Here are calculated values for 10 point defects in crystals that contain molybdenum, covering maximum shift of a host atom, defect formation energy and gap between filled and empty levels, obtained with r2SCAN+rVV10 using VASP 6.6.1.

| crystal | crystal structure | defect | max. shift of a host atom (Å) | defect formation energy (eV) | gap between filled and empty levels (eV) |
|---|---|---|---|---|---|
| WMoTeSe3 | P3m1 | W-on-Te antisite, cell of 24 atoms | 0.218 | 4.9 | 0.0 |
| TaReMo2S8 | Pmm2 | Re interstitial, cell of 25 atoms | 0.196 | 4.4 | 0.0 |
| WMoTe2Se2 | P3m1 | W-on-Se antisite (next to 3 Mo), cell of 24 atoms | 0.163 | 5.7 | 0.0 |
| WMo3Te8 | Imm2 | Te vacancy (site 4 of 4), cell of 23 atoms | 0.125 | 3.1 | 0.3 |
| Mo2TeSe3 | P3m1 | Mo-on-Se antisite (site 2 of 3), cell of 24 atoms | 0.117 | 5.1 | 0.0 |
| MoTe2 | P6_3/mmc | Te vacancy, cell of 23 atoms | 0.091 | 3.0 | 0.2 |
| MoTeSe | P6_3mc | Te vacancy, cell of 23 atoms | 0.082 | 2.7 | 0.3 |
| Mo4Te3Se3S2 | P3m1 | Te vacancy (site 2 of 3), cell of 35 atoms | 0.076 | 2.0 | 0.1 |
| Mo4Te4Se3S | Pm | Se vacancy (site 3 of 3), cell of 23 atoms | 0.073 | 3.4 | 0.0 |
| Mo2TeS3 | P3m1 | Mo-on-Te antisite, cell of 24 atoms | 0.062 | 3.5 | 0.0 |

On the whole, a higher defect formation energy goes along with a smaller gap between filled and empty levels in this set. The trend breaks for the Te vacancy in WMo3Te8 relative to the Te vacancy in Mo4Te3Se3S2, where a higher defect formation energy (3.1 eV rather than 2.0 eV) comes with a gap between filled and empty levels that is larger, namely 0.3 eV rather than 0.1 eV.

The defect formation energy spans from 2.0 eV for the Te vacancy in Mo4Te3Se3S2 up to 5.7 eV for the W-on-Se antisite in WMoTe2Se2. Averaged over the 3 entries that contain tungsten, the defect formation energy is 4.6 eV, while the remaining crystals average 3.4 eV. Each defect is neutral, and its energy is computed for atoms exchanged with the pure elements.